Computed maximum atomic spin moment and gap between filled and empty levels for point defects in crystals that contain nitrogen

Each row holds one of 8 point defects in crystals that contain nitrogen, together with its maximum atomic spin moment and gap between filled and empty levels. The values come from AM05 calculations run in VASP 6.6.1. All structures were first relaxed with PBE, and these relaxed structures were used here.

| crystal | crystal structure | defect | max. spin moment of an atom (μB) | gap between filled and empty levels (eV) |
|---|---|---|---|---|
| BaSi6N8 | Imm2 | C-doped, cell of 30 atoms | 0.33 | 0.436 |
| Si5GeN8 | Pm | Si vacancy (site 5 of 5), cell of 27 atoms | 0.64 | 0.000 |
| Ge3N4 | I-43d | C-doped, cell of 28 atoms | 0.36 | 0.599 |
| Ga2InN3 | P6_3mc | Fe-doped, cell of 36 atoms | 3.74 | 0.339 |
| Si3GeSn2N8 | Pm | Sn vacancy (site 2 of 2), cell of 27 atoms | 0.57 | 0.000 |
| Mg3BN3 | P6_3/mmc | Zn-doped, cell of 56 atoms | 0.10 | 0.000 |
| Si5Ge7N16 | P1 | C-doped, cell of 28 atoms | 0.37 | 0.708 |
| NaH2N | Fddd | C-doped, cell of 32 atoms | 0.39 | 1.208 |

No clear connection between gap between filled and empty levels and maximum atomic spin moment can be seen in these data.